We begin with a table of 14 sulfur vacancies. It shows the outward shift of the neighbours and maximum shift of a host atom of each crystal, calculated in VASP with r2SCAN+D3(BJ).

```
crystal      crystal structure                                               defect  mean outward shift of neighbours (Å)  max. shift of a host atom (Å)
Mo2TeS3                   P3m1            S vacancy (site 1 of 3), cell of 23 atoms                                -0.033                            0.0
Mo2TeSeS2                 P3m1            S vacancy (site 2 of 2), cell of 23 atoms                                -0.016                            0.1
Hf2SnS6                  P-3m1            S vacancy (site 1 of 3), cell of 35 atoms                                 0.068                            0.1
Hf2SeS3                   P3m1            S vacancy (site 3 of 3), cell of 23 atoms                                 0.075                            0.1
HfSeS                    P-3m1                          S vacancy, cell of 23 atoms                                 0.080                            0.1
PtSnSe2S2                 P3m1           S vacancy (next to 3 Pt), cell of 23 atoms                                 0.062                            0.1
Ga4Se3S                   P3m1                          S vacancy, cell of 31 atoms                                -0.107                            0.1
ScTaS6                      Pm            S vacancy (site 6 of 6), cell of 31 atoms                                 0.106                            0.1
Bi2Sb2Te3S3                R3m            S vacancy (site 1 of 3), cell of 29 atoms                                -0.098                            0.2
ZrSeS                     P3m1                          S vacancy, cell of 26 atoms                                 0.347                            0.3
HfTiSe2S2                   Pm  S vacancy (next to 2 Hf and 1 Ti), cell of 23 atoms                                 0.344                            0.4
SbSI                      Pnma                          S vacancy, cell of 23 atoms                                -0.130                            0.5
ZrSnSeS3                  P3m1            S vacancy (site 2 of 3), cell of 23 atoms                                 0.025                            0.7
ZnIn2S4                    R3m  S vacancy (next to 3 In and 1 Zn), cell of 27 atoms                                -0.052                            1.5
```

We find no clear connection between outward shift of the neighbours and maximum shift of a host atom among these crystals. The 4 crystals that contain hafnium have a mean outward shift of the neighbours of 0.142 Å, while the others have a mean of 0.010 Å. The outward shift of the neighbours ranges from -0.130 Å for the S vacancy in SbSI to 0.347 Å for the S vacancy in ZrSeS.